**Films that contain silver: work function and density of states near the Fermi level**

For 7 films that contain silver I calculated the work function and density of states near the Fermi level with PBE+D3(BJ), using Quantum ESPRESSO, and collected the results below. These runs start from structures that PBEsol had already relaxed.

\begin{tabular}{lrrrr}
\hline
crystal & crystal structure & film & work function (eV) & DOS within 0.2 eV of the Fermi level (states/eV per atom) \\
\hline
InAgTeS(11-20) & R3m & 5.9 Å & 4.69 & 0.62 \\
Ag3Sb(100) & Pmmn & 12.0 Å & 4.42 & 0.27 \\
Al2CuAg(110) & P4mm & 9.9 Å & 4.36 & 0.44 \\
Li2Ag3Au(001) & – & 14 Å, Au at the surface & 4.03 & 0.28 \\
Li2CdAg3(001) & – & 14 Å, Cd at the surface & 4.02 & 0.38 \\
LiAg2(001) & – & 14 Å, Ag at the surface & 3.96 & 0.30 \\
Li2CuAg3(001) & – & 14 Å, Cu at the surface & 3.74 & 0.30 \\
\hline
\end{tabular}

The highest density of states near the Fermi level belongs to InAgTeS(11-20) (0.62 states/eV per atom), the lowest to Ag3Sb(100) (0.27 states/eV per atom). Density of states near the Fermi level and work function show no clear connection in this set of crystals. Splitting the table: 4 crystals contain lithium, and their mean density of states near the Fermi level is 0.32 states/eV per atom, against 0.44 states/eV per atom for the remaining ones.